### Band gaps of crystals of three elements

This table holds calculated band gaps for 10 crystals of three elements. The calculations used B3LYP and were run in the unnamed plane-wave code. All structures had first been relaxed using PBEsol. The atomic mass column is taken from the formula. It was not calculated.

```
crystal	structure	band gap (eV)	mean atomic mass (u)
Na2NiO2	Immm	3.6	27.33
CuScO2	P6_3/mmc	4.1	35.12
CdHg4S5	I-4m2	0.9	107.51
ScNbS4	I-4	3.0	44.35
W2MoO9	Cmmm	1.7	50.64
Si2N2O	Cmc2_1	6.9	20.04
Zn3HgS4	P3m1	2.3	65.62
GaAlN2	R-3m	4.0	31.18
Ag2SO4	Fddd	3.2	44.54
ZrSi3O8	Cmmm	5.1	25.29
```

- Crystals with a larger band gap mostly have a lower mean atomic mass.
- An exception: CuScO2 has a larger band gap than Na2NiO2 (4.1 eV against 3.6 eV), yet its mean atomic mass of 35.12 u is higher than the 27.33 u of Na2NiO2.
- Splitting the table, the 4 crystals that contain sulfur average 2.4 eV in band gap. The others average 4.2 eV.
- The largest band gap is found for Si2N2O, with 6.9 eV. The smallest is found for CdHg4S5, with 0.9 eV.